For 10 films with (0001) faces that contain nitrogen, we calculated the mean nearest-neighbour distance, electron affinity and ionisation energy with PBEsol in Quantum ESPRESSO, and the results are collected below.

| crystal | crystal structure | film | mean nearest-neighbour distance (Å) | electron affinity (eV) | ionisation energy (eV) |
|---|---|---|---|---|---|
| Sn3N4(0001) | P6_3/m | 3.4 Å | 2.016 | 4.907 | 6.1 |
| Si3N4(0001) | P6_3/m | 4.4 Å | 1.670 | 4.655 | 5.9 |
| Si15P2N18(0001) | – | 7 Å, P at the surface | 1.713 | 4.369 | 5.8 |
| Si15As2N18(0001) | – | 7 Å, As at the surface | 1.789 | 4.177 | 5.4 |
| Si15Sb2N18(0001) | – | 7 Å, Sb at the surface | 1.794 | 3.725 | 5.3 |
| Sr3AlN3(0001) | P6_3/m | 5.3 Å | 2.149 | 2.525 | 3.3 |
| Ba9GaIn2N9(0001) | – | 8 Å, In at the surface | 2.323 | 2.488 | 3.1 |
| Ba3GaN3(0001) | – | 8 Å, Ga at the surface | 2.233 | 2.364 | 3.0 |
| Ba9Al2GaN9(0001) | – | 8 Å, Al at the surface | 2.207 | 2.314 | 2.9 |
| Sr3CrN3(0001) | P6_3/m | 5.2 Å | 2.070 | 1.877 | 2.3 |

The order by ionisation energy and the order by electron affinity are identical for every crystal in the table. Sn3N4(0001) has the highest ionisation energy in the table, at 6.1 eV, while Sr3CrN3(0001) has the lowest ionisation energy, at 2.3 eV. The 4 crystals that contain silicon have a mean ionisation energy of 5.6 eV, compared with 3.4 eV for the rest.